Table of Poisson's ratio, elastic constant C13, Young's modulus and elastic constant C12 for crystals of space group P-6m2

Calculated values of Poisson's ratio, elastic constant C13, Young's modulus and elastic constant C12 are tabulated for 20 crystals of space group P-6m2. The method is LDA and the program SIESTA.

| crystal | Poisson's ratio | C13 (GPa) | Young's modulus (GPa) | C12 (GPa) |
|---|---|---|---|---|
| Sn2SbCl | 0.361 | 41 | 37 | 36 |
| Ga2TeSe | 0.260 | 14 | 46 | 23 |
| Au3Pd | 0.412 | 140 | 105 | 198 |
| Ag3Pd | 0.361 | 101 | 132 | 139 |
| MgZnSe2 | 0.365 | 37 | 51 | 70 |
| Zn3Pd | 0.338 | 110 | 146 | 121 |
| Al2SeS | 0.252 | 12 | 52 | 28 |
| TiWSi2 | 0.295 | 159 | 232 | 129 |
| WMoTe2Se2 | 0.200 | 17 | 102 | 40 |
| In2SeS | 0.284 | 18 | 45 | 26 |
| ZrMoN2 | 0.308 | 242 | 366 | 214 |
| BP | 0.233 | −3 | 117 | 126 |
| TaCo6W | 0.291 | 192 | 406 | 228 |
| GaInTeSe | 0.271 | 15 | 44 | 24 |
| Al2TeSe | 0.260 | 12 | 44 | 23 |
| Sc3Hf | 0.274 | 43 | 101 | 52 |
| GePbC2 | 0.276 | 15 | 98 | 155 |
| PtMoTe4 | 0.255 | 32 | 74 | 38 |
| HfWN2 | 0.237 | 186 | 546 | 212 |
| Sn2SbBr | 0.322 | 36 | 46 | 31 |

The elastic constant C13 ranges from −3 GPa for BP to 242 GPa for ZrMoN2. Crystals with a higher elastic constant C13 mostly have a higher elastic constant C12 as well. The tendency does not hold for In2SeS and BP. Although In2SeS has the higher elastic constant C13 of the two (18 GPa, −3 GPa), its elastic constant C12 of 26 GPa is lower than the 126 GPa of BP. Sn2SbCl and GePbC2 are a further exception. Sn2SbCl has the higher elastic constant C13 (41 GPa against 15 GPa), yet its elastic constant C12 of 36 GPa is lower than that of GePbC2, which is 155 GPa. Splitting the table, the 4 crystals that contain tungsten average 138 GPa in elastic constant C13, while the others average 54 GPa.